In the table that follows, 9 crystals that contain oxygen are listed together with their band gaps. These values were not measured but calculated, with HSE06 in the unnamed code. All structures used here had first been relaxed with r2SCAN. The mean atomic mass was derived from the formula of each crystal rather than from the calculations.

| crystal | structure | band gap (eV) | mean atomic mass (u) |
|---|---|---|---|
| Ba3InO | Pm-3m | 0.0 | 109 |
| HfNb3O8 | R-3m | 0.0 | 49 |
| RuO2 | rutile | 0.0 | 44 |
| Cu2O | P4_32_12 | 1.2 | 48 |
| MgCdO2 | P4/nmm | 2.2 | 42 |
| BaZrO3 | cubic perovskite | 4.7 | 55 |
| YNbO4 | I4_1/a | 5.5 | 41 |
| NaIO3 | P6_3 | 5.5 | 40 |
| Al2O3 | Cmc2_1 | 6.1 | 20 |

Crystals with a higher mean atomic mass tended to have a smaller band gap. An exception was found in BaZrO3 and RuO2. Although the mean atomic mass was higher for BaZrO3 (55 u) than for RuO2 (44 u), the band gap of BaZrO3 was larger: 4.7 eV against 0.0 eV.